## Results for crystals that contain strontium: volume per atom and density

For 20 crystals that contain strontium, volume per atom and density were calculated with MACE-MPA-0 in MACE and are given in the table. The mean atomic mass came from the formula, not from the calculations.

```json
[
  {"crystal": "SrCu2Sb2", "structure": "P-3m1", "mean atomic mass (u)": 91.6, "volume per atom (Å³)": 25.7, "density (g/cm³)": 5.9},
  {"crystal": "BaSrO2", "structure": "P-3m1", "mean atomic mass (u)": 64.2, "volume per atom (Å³)": 19.6, "density (g/cm³)": 5.5},
  {"crystal": "SrZrRu6Si4", "structure": "P6/mmm", "mean atomic mass (u)": 74.8, "volume per atom (Å³)": 16.4, "density (g/cm³)": 7.6},
  {"crystal": "SrBiNO2", "structure": "I4/mcm", "mean atomic mass (u)": 68.5, "volume per atom (Å³)": 15.5, "density (g/cm³)": 7.4},
  {"crystal": "Sr3CdPtO6", "structure": "R-3c", "mean atomic mass (u)": 60.6, "volume per atom (Å³)": 14.8, "density (g/cm³)": 6.8},
  {"crystal": "SrZr2SnO6", "structure": "P4/mmm", "mean atomic mass (u)": 48.5, "volume per atom (Å³)": 14.7, "density (g/cm³)": 5.5},
  {"crystal": "SrTiO3", "structure": "I4/m", "mean atomic mass (u)": 36.7, "volume per atom (Å³)": 14.7, "density (g/cm³)": 4.1},
  {"crystal": "Sr2ScBiO6", "structure": "P4/mmm", "mean atomic mass (u)": 52.5, "volume per atom (Å³)": 14.7, "density (g/cm³)": 5.9},
  {"crystal": "KSrHfBiO6", "structure": "F-43m", "mean atomic mass (u)": 61.0, "volume per atom (Å³)": 14.6, "density (g/cm³)": 6.9},
  {"crystal": "Ba3SrSn4O12", "structure": "P-42m", "mean atomic mass (u)": 58.3, "volume per atom (Å³)": 14.4, "density (g/cm³)": 6.7},
  {"crystal": "SrAl2B2O7", "structure": "R32", "mean atomic mass (u)": 22.9, "volume per atom (Å³)": 14.3, "density (g/cm³)": 2.7},
  {"crystal": "Sr2AgSbO6", "structure": "I4/m", "mean atomic mass (u)": 50.1, "volume per atom (Å³)": 14.1, "density (g/cm³)": 5.9},
  {"crystal": "SrNiO2", "structure": "Cmcm", "mean atomic mass (u)": 44.6, "volume per atom (Å³)": 13.9, "density (g/cm³)": 5.3},
  {"crystal": "SrCu2O3", "structure": "Pmmn", "mean atomic mass (u)": 43.8, "volume per atom (Å³)": 13.7, "density (g/cm³)": 5.3},
  {"crystal": "BaSrHfTiO6", "structure": "F-43m", "mean atomic mass (u)": 54.7, "volume per atom (Å³)": 13.6, "density (g/cm³)": 6.7},
  {"crystal": "Sr2CrO4", "structure": "I4/mmm", "mean atomic mass (u)": 41.6, "volume per atom (Å³)": 13.5, "density (g/cm³)": 5.1},
  {"crystal": "Ba2SrTi4PbO12", "structure": "Cm", "mean atomic mass (u)": 47.6, "volume per atom (Å³)": 13.1, "density (g/cm³)": 6.0},
  {"crystal": "SrCaZrTiO6", "structure": "P4/n", "mean atomic mass (u)": 36.3, "volume per atom (Å³)": 13.0, "density (g/cm³)": 4.7},
  {"crystal": "SrYGaO4", "structure": "I4mm", "mean atomic mass (u)": 44.3, "volume per atom (Å³)": 12.9, "density (g/cm³)": 5.7},
  {"crystal": "BaSrH3NO6", "structure": "P-6", "mean atomic mass (u)": 28.2, "volume per atom (Å³)": 12.8, "density (g/cm³)": 3.6}
]
```

- Where the volume per atom was larger, the mean atomic mass was mostly higher too.
- The comparison of SrTiO3 with BaSrHfTiO6 ran the other way. With 14.7 Å³ against 13.6 Å³, SrTiO3 had the larger volume per atom, yet its mean atomic mass of 36.7 u was lower than the 54.7 u of BaSrHfTiO6.
- Likewise, SrAl2B2O7 had a larger volume per atom than Ba2SrTi4PbO12 (14.3 Å³ against 13.1 Å³), while the mean atomic mass of SrAl2B2O7 (22.9 u) was lower than that of Ba2SrTi4PbO12 (47.6 u).
- At the top of the range in volume per atom stood SrCu2Sb2 with 25.7 Å³, and at the bottom BaSrH3NO6 with 12.8 Å³.
- Ba3SrSn4O12 and SrAl2B2O7 had nearly the same volume per atom (14.4 Å³ and 14.3 Å³) but clearly different mean atomic mass: 58.3 u against 22.9 u.

It remains open from these calculations whether all the crystals can be made. Several are only hypothetical.